The table below lists the mean nearest-neighbour distance, Fermi velocity and density of states near the Fermi level of 6 crystals of space group Amm2, calculated with rev-vdW-DF2 in Quantum ESPRESSO.

<table>
<tr><th>crystal</th><th>mean nearest-neighbour distance (Å)</th><th>mean Fermi velocity (×10⁵ m/s)</th><th>DOS within 0.2 eV of the Fermi level (states/eV per atom)</th></tr>
<tr><td>AlCuSe2</td><td>2.498</td><td>8.50</td><td>0.20</td></tr>
<tr><td>ZnCdSeS</td><td>2.565</td><td>3.98</td><td>0.22</td></tr>
<tr><td>ZnGeSeS</td><td>2.569</td><td>4.71</td><td>0.30</td></tr>
<tr><td>HgPbS2</td><td>2.705</td><td>3.82</td><td>0.35</td></tr>
<tr><td>SnPbPF</td><td>2.638</td><td>4.78</td><td>0.24</td></tr>
<tr><td>AlCuTe2</td><td>2.708</td><td>8.75</td><td>0.25</td></tr>
</table>

The mean nearest-neighbour distance ranges from 2.498 Å for AlCuSe2 to 2.708 Å for AlCuTe2. As a rule, though not without exception, a crystal with a higher density of states near the Fermi level also has a larger mean nearest-neighbour distance. The trend does not hold for every pair. ZnGeSeS has the higher density of states near the Fermi level (0.30 states/eV per atom against 0.24 states/eV per atom), yet its mean nearest-neighbour distance is smaller than that of SnPbPF (2.569 Å against 2.638 Å).